Computed outward shift of the neighbours and defect formation energy of point defects in crystals that contain gallium

Listed here are 9 point defects in crystals that contain gallium with their outward shift of the neighbours and defect formation energy. These are calculated values, obtained with PBEsol in VASP, not measurements.

```
crystal	crystal structure	defect	mean outward shift of neighbours (Å)	defect formation energy (eV)
LiGa2Cd	P2/m	Ga vacancy (site 2 of 2), cell of 23 atoms	-0.032	0.491
AlGaIn2N4	Pc	In-on-Ga antisite, cell of 32 atoms	0.154	1.558
GaBSb2	R3m	Sb-on-Ga antisite, cell of 28 atoms	0.261	1.968
GaAlP2	Pmn2_1	P-on-Ga antisite, +1.5% biaxial strain in the (001) plane, cell of 32 atoms	0.038	2.618
Nb4GaSe8	F-43m	Se vacancy (4-fold site), cell of 25 atoms	-0.099	2.793
Al2GaP3	P3m1	P vacancy (next to 3 Al and 1 Ga), cell of 23 atoms	-0.166	3.804
GaAlN2	Pm	N vacancy (site 3 of 8), cell of 31 atoms	-0.074	3.934
Sc3GaIn4N8	P3m1	N vacancy (site 7 of 8), cell of 47 atoms	0.084	4.279
GaInN2	P3m1	In vacancy, cell of 35 atoms	0.059	6.179
```

Knowing the outward shift of the neighbours of a crystal here tells one little about its defect formation energy. The defect formation energy ranges from 0.491 eV for the Ga vacancy in LiGa2Cd to 6.179 eV for the In vacancy in GaInN2. The 4 crystals that contain nitrogen have a mean defect formation energy of 3.988 eV. For the others the mean is 2.335 eV. Defect energies in this table are for neutral defects, with atoms exchanged with the pure elements.